**Films with (11-20) faces and their surface energy and mean nearest-neighbour distance**

This table covers 12 films with (11-20) faces. It shows the surface energy and mean nearest-neighbour distance of each. The values were computed with PBEsol, using VASP.

```json
[
  {"crystal": "Sc2AlGaN4(11-20)", "crystal structure": "P3m1", "film": "8.3 Å", "surface energy (J/m²)": 1.5, "mean nearest-neighbour distance (Å)": 1.936},
  {"crystal": "TaNbCN(11-20)", "crystal structure": "R-3m", "film": "4.7 Å", "surface energy (J/m²)": 3.1, "mean nearest-neighbour distance (Å)": 2.138},
  {"crystal": "AlIn2P2N(11-20)", "crystal structure": "P3m1", "film": "7.7 Å", "surface energy (J/m²)": 0.7, "mean nearest-neighbour distance (Å)": 2.232},
  {"crystal": "In3AsPN(11-20)", "crystal structure": "P3m1", "film": "6.0 Å", "surface energy (J/m²)": 0.6, "mean nearest-neighbour distance (Å)": 2.340},
  {"crystal": "Al4InP5(11-20)", "crystal structure": "R3m", "film": "7.8 Å", "surface energy (J/m²)": 0.9, "mean nearest-neighbour distance (Å)": 2.355},
  {"crystal": "Cu3Au(11-20)", "crystal structure": "R-3m", "film": "8.1 Å", "surface energy (J/m²)": 1.4, "mean nearest-neighbour distance (Å)": 2.470},
  {"crystal": "Al4GaSb4P(11-20)", "crystal structure": "R3m", "film": "6.4 Å", "surface energy (J/m²)": 0.6, "mean nearest-neighbour distance (Å)": 2.567},
  {"crystal": "GaSb(11-20)", "crystal structure": "wurtzite", "film": "4.3 Å", "surface energy (J/m²)": 0.4, "mean nearest-neighbour distance (Å)": 2.599},
  {"crystal": "Cd2TeSe(11-20)", "crystal structure": "P3m1", "film": "6.7 Å", "surface energy (J/m²)": 0.3, "mean nearest-neighbour distance (Å)": 2.640},
  {"crystal": "SbAs(11-20)", "crystal structure": "R3m", "film": "10.1 Å", "surface energy (J/m²)": 0.5, "mean nearest-neighbour distance (Å)": 2.641},
  {"crystal": "Pb5Se2S3(11-20)", "crystal structure": "R-3m", "film": "4.2 Å", "surface energy (J/m²)": 0.3, "mean nearest-neighbour distance (Å)": 2.732},
  {"crystal": "AuSnBi(11-20)", "crystal structure": "P3m1", "film": "10.5 Å", "surface energy (J/m²)": 0.6, "mean nearest-neighbour distance (Å)": 2.821}
]
```

Split the table by whether the crystals contain nitrogen. The 4 that do have a mean surface energy of 1.5 J/m². The rest have 0.6 J/m². Crystals with a larger mean nearest-neighbour distance mostly have a lower surface energy. This is a tendency, not a strict rule. AuSnBi(11-20) and GaSb(11-20) go against this tendency. AuSnBi(11-20) has the larger mean nearest-neighbour distance, 2.821 Å against 2.599 Å. Yet its surface energy is higher, 0.6 J/m² against 0.4 J/m². Cu3Au(11-20) and AlIn2P2N(11-20) likewise go against the tendency. The mean nearest-neighbour distance of Cu3Au(11-20) (2.470 Å) is larger than that of AlIn2P2N(11-20) (2.232 Å). Even so, the surface energy of Cu3Au(11-20) (1.4 J/m²) is higher than that of AlIn2P2N(11-20) (0.7 J/m²).